## Calculated formation energy and density for crystals that contain lithium

The table below lists the formation energy and density of 17 crystals that contain lithium, all calculated with PBE in VASP 6.6.1.

| crystal | formation energy (eV/atom) | density (g/cm³) |
|---|---|---|
| Li2NbMn3O8 (C2/m) | -2.0336 | 4.287 |
| LiNd2AgP4 (P-4m2) | -0.8791 | 5.762 |
| Cs2LiSbI4Br2 (Pm) | -1.1880 | 3.924 |
| LiNb2HO6 (R3) | -2.2019 | 4.833 |
| Li2Mg4NiPt (R-3m) | -0.3766 | 4.645 |
| LiAg3 (Imm2) | -0.1249 | 7.950 |
| Li4Ta3NbGe4O20 (Pm) | -2.3153 | 5.245 |
| LiHf2AlO6 (P4/mmm) | -2.3737 | 6.149 |
| LiIn3Pt2 (R3m) | -0.4778 | 9.417 |
| Cs3KLi2La2Cl12 (P-4m2) | -2.1615 | 3.051 |
| LiInO (P4_222) | -1.0039 | 4.409 |
| Li3Au5 (P3m1) | -0.2208 | 12.205 |
| LiGa (Fd-3m) | -0.3299 | 4.163 |
| LiCu3Ru2S6 (C2/m) | -0.2851 | 4.253 |
| LiMgBi (half-Heusler) | -0.2692 | 5.659 |
| LiInS (P4/mmm) | -0.5716 | 3.814 |
| Li5Nb4O8 (F-43m) | -2.0714 | 5.461 |

Sorting by density tells little about formation energy. The two look unrelated in this set. LiAg3 has the highest formation energy in the table at -0.1249 eV/atom, and LiHf2AlO6 the lowest at -2.3737 eV/atom. Averaged over the 6 crystals that contain oxygen, the formation energy is -2.0000 eV/atom. For the rest it is -0.6259 eV/atom.